# Sheets that contain iodine: minimum direct gap, electron affinity and ionisation energy

The table below lists the minimum direct gap, electron affinity and ionisation energy of 9 sheets that contain iodine, as calculated with LDA in VASP. The geometries were taken from an earlier relaxation with PBE+D3(BJ).

```
crystal            form  minimum direct gap (eV)  electron affinity (eV)  ionisation energy (eV)
BiI3           2 layers                    2.335                    4.27                     6.6
LaYI2O2        2 layers                    3.467                    3.13                     6.5
CaPb3I8        2 layers                    2.699                    3.96                     6.5
BiSbS2I2       2 layers                    1.538                    4.87                     6.4
AsI3           2 layers                    2.074                    4.32                     6.3
CdGeI4         3 layers                    2.201                    4.32                     6.0
Ga2Te2ICl      4 layers                    1.399                    4.43                     5.8
Bi2PICl2       2 layers                    1.041                    4.36                     5.3
CuI        single layer                    1.953                    3.03                     5.0
```

The smallest minimum direct gap is obtained for Bi2PICl2, with 1.041 eV, and the largest for LaYI2O2, with 3.467 eV. A higher ionisation energy tends to go with a larger minimum direct gap in this table. This does not hold for BiSbS2I2 and CdGeI4. The ionisation energy of BiSbS2I2 is higher (6.4 eV against 6.0 eV), but its minimum direct gap is smaller (1.538 eV against 2.201 eV).